This table contains calculated volume per atom and density for 15 crystals that contain tellurium. Method: PBE. Program: the unnamed code. Mean atomic masses are taken from the formulas, not from the calculations.

```
crystal            mean atomic mass (u)  volume per atom (Å³)  density (g/cm³)
Be7Te (P-3)                          24                  11.6             3.40
Mg5Te3 (R3m)                         63                  30.4             3.45
Al5TeO4 (P-3m1)                      33                  13.9             3.91
P2Te (P-6m2)                         63                  26.4             3.98
Be3TeSe2 (P3m1)                      52                  21.1             4.09
Be3Te2Se (P4mm)                      60                  23.8             4.20
Be4TeSe3 (R3m)                       50                  18.8             4.43
Te2Se (Pn-3m)                       111                  40.5             4.57
LaTe4 (P4mm)                        130                  37.0             5.83
ZnBe3Te4 (I4/mmm)                    75                  20.6             6.08
As5Te3 (Pm-3m)                       95                  24.8             6.33
AsTe2 (CdI2 type)                   110                  28.2             6.47
Sn2Sb3Te (P4mm)                     122                  29.6             6.83
Pb3Te2Se (Cmcm)                     159                  33.8             7.84
Nb2Te (P4/mmm)                      104                  21.7             7.98
```

- Where the volume per atom is larger, the mean atomic mass is mostly higher as well.
- The tendency does not hold in every case. Compare Mg5Te3 and Nb2Te: the former has the larger volume per atom (30.4 Å³ against 21.7 Å³), but its mean atomic mass is lower (63 u against 104 u).
- The comparison of Be3Te2Se with ZnBe3Te4 is also not in line with the tendency: Be3Te2Se has the larger volume per atom of the two (23.8 Å³ for Be3Te2Se, 20.6 Å³ for ZnBe3Te4), and nevertheless its mean atomic mass is lower (60 u for Be3Te2Se, 75 u for ZnBe3Te4).
- For the 5 entries that contain beryllium, the mean volume per atom is 19.2 Å³, compared with 28.6 Å³ for all other entries.